### Table of lattice parameter a, maximum zone-centre phonon frequency without LO shift, minimum optical phonon frequency and density for crystals of space group Pa-3 that contain antimony

UPET calculations with PET-OMAD-S gave the lattice parameter a, maximum zone-centre phonon frequency without LO shift, minimum optical phonon frequency and density of the 6 crystals of space group Pa-3 that contain antimony tabulated below.

| crystal | a (Å) | max. phonon at Γ, no LO shift (cm⁻¹) | min. optical phonon at Γ (cm⁻¹) | density (g/cm³) |
|---|---|---|---|---|
| PtSb2 | 6.46 | 189 | 70 | 10.8 |
| AuSb2 | 6.67 | 158 | 45 | 9.8 |
| PdSb2 | 6.47 | 193 | 66 | 8.6 |
| SiSb2 | 6.63 | 251 | 49 | 6.2 |
| GaSb | 7.47 | 199 | 51 | 6.1 |
| LiSb2 | 6.50 | 425 | −61 | 6.1 |

As a rule, the maximum zone-centre phonon frequency without LO shift is lower where the density is higher. PtSb2 and AuSb2 run against the tendency. PtSb2 has the higher density, 10.8 g/cm³ against 9.8 g/cm³, yet the higher maximum zone-centre phonon frequency without LO shift, 189 cm⁻¹ against 158 cm⁻¹. SiSb2 and LiSb2 have nearly the same density (6.2 g/cm³ and 6.1 g/cm³) but clearly different maximum zone-centre phonon frequency without LO shift (251 cm⁻¹ and 425 cm⁻¹).

A negative phonon frequency in the table represents an imaginary mode, so the structure is unstable in its present form.